# Table of band gaps: crystals with the zinc-blende structure

We calculated the band gaps of 14 crystals with the zinc-blende structure with SCAN, using GPAW 26.7.0. The results are collected in the table. The calculations used structures that had first been relaxed with r2SCAN. The mean atomic mass column needs no calculation, since it follows from the formula alone.

| crystal | mean atomic mass (u) | band gap (eV) |
|---|---|---|
| BeS | 21 | 3.59 |
| BeSe | 44 | 3.12 |
| ZnS | 49 | 2.65 |
| NbN | 53 | 0.00 |
| SnC | 65 | 0.89 |
| MnSe | 67 | 0.57 |
| CdS | 72 | 1.42 |
| SiSn | 73 | 0.72 |
| TiSb | 85 | 0.00 |
| GeSn | 96 | 0.00 |
| PdSb | 114 | 0.00 |
| CdTe | 120 | 0.95 |
| TaGe | 127 | 0.00 |
| HgSe | 140 | 0.00 |

If we separate the 3 crystals that contain sulfur from the rest, their mean band gap is 2.55 eV, against 0.57 eV for the rest. In most cases, the crystals with a larger band gap are those with a lower mean atomic mass. The tendency does not hold for CdTe and NbN. With 0.95 eV against 0.00 eV, CdTe has the larger band gap, but with 120 u against 53 u, its mean atomic mass is higher.